For 13 crystals that contain indium we calculated the band gaps with G0W0@r2SCAN in VASP 6.6.1, and the results are gathered in the table below. The crystal structures used here had been relaxed beforehand with HSE06. Unlike the other columns, the mean atomic mass comes straight from the formula rather than from the calculations.

| crystal | structure | band gap (eV) | mean atomic mass (u) |
|---|---|---|---|
| In2O3 | R-3c | 2.50 | 55.53 |
| GaInAsP | Pmm2 | 1.14 | 72.61 |
| ScInB2O6 | R-3 | 6.45 | 27.74 |
| GaInAsP | Ima2 | 1.09 | 72.61 |
| La2ScInO6 | P2_1/c | 5.45 | 53.36 |
| AlGa4In3As8 | Pm | 0.73 | 78.11 |
| Na2InH4IO4 | P4/nmm | 5.73 | 29.64 |
| Ga3In2As5 | Imm2 | 0.87 | 81.34 |
| In2CdSiAs4 | I-42m | 0.92 | 83.73 |
| GaInAsP | P222_1 | 1.21 | 72.61 |
| LaInAu2O4 | C2/m | 2.73 | 88.96 |
| In2Ag2TeSe3 | C2 | 0.83 | 101.24 |
| Na2InH4BrO4 | P4/nmm | 6.12 | 25.73 |

ScInB2O6 shows the largest band gap in this set, 6.45 eV, and AlGa4In3As8 the smallest, 0.73 eV. Crystals with a larger band gap mostly have a lower mean atomic mass, although the trend is not strict. LaInAu2O4 and GaInAsP (Ima2) break the pattern: LaInAu2O4 has the larger band gap of the two (2.73 eV versus 1.09 eV), and still its mean atomic mass (88.96 u) is higher than that of GaInAsP (Ima2) (72.61 u). Splitting the table helps here: the 6 crystals that contain oxygen reach a mean band gap of 4.83 eV, and the remaining ones 0.97 eV.